# Crystals of space group P4/nmm: computed volume per atom, density of states near the Fermi level and formation energy

The table lists volume per atom, density of states near the Fermi level and formation energy for 13 crystals of space group P4/nmm, calculated at the r2SCAN+rVV10 level with the unnamed code.

```
crystal  volume per atom (Å³)  DOS within 0.2 eV of the Fermi level (states/eV per atom)  formation energy (eV/atom)
NiPtGe                  13.43                                                       0.14                     −0.3822
AgPbSBr                 34.76                                                       0.14                     −0.2852
NiPdGe                  13.34                                                       0.16                     −0.4546
ZrCuGe2                 16.33                                                       0.39                     −0.5401
SnSO                    15.75                                                       0.40                     −0.8468
Ta2Ni3                  13.32                                                       0.43                     −0.2842
ZrCoGe2                 15.85                                                       0.44                     −0.5405
GeSO                    13.83                                                       0.45                     −0.4199
MoSO                    13.87                                                       0.52                     −1.0312
ZrAg                    19.75                                                       0.54                     −0.1340
ZrNiGe2                 16.00                                                       0.61                     −0.6210
PbSO                    17.25                                                       0.63                     −0.3855
NiIrGe                  13.03                                                       0.88                     −0.1466
```

The table gives no sign of a systematic relation between formation energy and density of states near the Fermi level. NiPtGe and PbSO have nearly the same formation energy (−0.3822 eV/atom and −0.3855 eV/atom) but clearly different densities of states near the Fermi level (0.14 states/eV per atom and 0.63 states/eV per atom).